### Crystals of 5 elements: band gap and electronic permittivity

Consider 8 crystals of 5 elements. For each of them, band gap and electronic permittivity were calculated with r2SCAN+D3(BJ)-ATM, using the unnamed code, and the results are collected in the table. Structural relaxation was not part of these runs: it had been done before with r2SCAN.

```
crystal,structure,band gap (eV),electronic relative permittivity
Li2YSbTe2Se2,P2/m,0.89,9.495
AlGa3InBP6,P1,1.49,9.491
Ac4AsPH4Br2,C2/m,1.90,6.628
CuAg2C3S3N3,Cm,2.38,3.741
Ca3LiMgB3N6,R-3m,2.62,4.162
Mg4Si2GeSnN8,P1,3.32,4.553
TiSiGeSnO8,P1,3.98,2.645
ScGaSiGeO7,P1,4.65,3.446
```

If the rows are compared pairwise, the one with the larger band gap usually has the lower electronic permittivity. Against the tendency, Mg4Si2GeSnN8 combines a larger band gap than CuAg2C3S3N3 (3.32 eV against 2.38 eV) with an electronic permittivity that is higher (4.553 against 3.741). Among the crystals, 3 contain germanium. Their mean electronic permittivity is 3.548, while that of the others is 6.703. Of all entries, Li2YSbTe2Se2 shows the highest electronic permittivity (9.495), while TiSiGeSnO8 shows the lowest (2.645). Keep in mind that some of these crystals exist only on paper, and calculations like these do not tell us whether all of them can be made.